### Films with (010) faces: minimum direct gap, electron affinity and ionisation energy

Listed here are 11 films with (010) faces with their minimum direct gap, electron affinity and ionisation energy, calculated at the SCAN level using VASP. The structures used here had previously been relaxed with PBE.

| crystal | crystal structure | film | minimum direct gap (eV) | electron affinity (eV) | ionisation energy (eV) |
|---|---|---|---|---|---|
| PbCO3(010) | Pnma | 5.2 Å | 4.1 | 2.9 | 7.0 |
| Sc3InN4(010) | P2_1/m | 4.9 Å | 0.7 | 3.2 | 3.8 |
| Ga5Sb2As3(010) | Cm | 8.4 Å | 1.1 | 4.0 | 4.9 |
| Li2ScBiS4(010) | C2/m | 9.5 Å | 1.5 | 4.0 | 5.3 |
| BeCd2Se2S(010) | Imm2 | 18.4 Å | 1.6 | 4.1 | 5.7 |
| Al2InAs3(010) | Imm2 | 18.7 Å | 1.4 | 4.3 | 5.3 |
| SiO2(010) | Pna2_1 | 14.2 Å | 4.2 | 4.3 | 8.4 |
| SiGe2C3(010) | Cm | 6.4 Å | 0.7 | 4.5 | 4.9 |
| Si4SeO7(010) | – | 9 Å, Se at the surface | 1.0 | 4.9 | 6.0 |
| NbVO5(010) | Cm | 9.3 Å | 2.1 | 5.1 | 7.1 |
| TiSiO4(010) | Cmmm | 15.9 Å | 1.3 | 6.6 | 7.9 |

The table shows a general trend of larger minimum direct gaps in crystals with higher ionisation energies. Compared with BeCd2Se2S(010), TiSiO4(010) has a higher ionisation energy, 7.9 eV against 5.7 eV. Its minimum direct gap, however, is smaller: 1.3 eV for TiSiO4(010) and 1.6 eV for BeCd2Se2S(010).

Although the ionisation energy is almost equal for PbCO3(010) (7.0 eV) and NbVO5(010) (7.1 eV), the minimum direct gap is 4.1 eV for PbCO3(010) and 2.1 eV for NbVO5(010). The mean minimum direct gap is 2.5 eV for the 5 crystals that contain oxygen and 1.2 eV for the others.